# Density and volume per atom of crystals of space group Pm

This table covers 11 crystals of space group Pm. The columns give density and volume per atom, calculated with PBEsol using VASP 6.6.1. The formula of each crystal fixes its mean atomic mass. The calculations play no part in it.

```
crystal,mean atomic mass (u),density (g/cm³),volume per atom (Å³)
GaIn3N4,58.78,6.78,14.4
Ga3InN4,47.50,6.40,12.3
Ga3AlN4,36.52,5.44,11.1
Mg3SnSe4,63.44,4.78,22.0
Y,88.91,4.74,31.1
Al3InN4,31.47,4.50,11.6
K2AuH3,46.37,4.46,17.3
K8Pt4H,84.16,4.20,33.3
GaAl3N4,25.84,4.02,10.7
SiC,20.05,3.12,10.7
K16H,36.86,0.91,67.3
```

With a mean atomic mass of 36.52 u, Ga3AlN4 nearly matches K16H at 36.86 u. The volume per atom is 11.1 Å³ for Ga3AlN4 but 67.3 Å³ for K16H. Crystals with a higher mean atomic mass mostly have a larger volume per atom as well.

GaIn3N4 and K16H go against the tendency. The mean atomic mass is higher for GaIn3N4, at 58.78 u against 36.86 u. Its volume per atom is still smaller, at 14.4 Å³ against 67.3 Å³. The 3 crystals that contain potassium have a mean volume per atom of 39.3 Å³. The others average 15.5 Å³.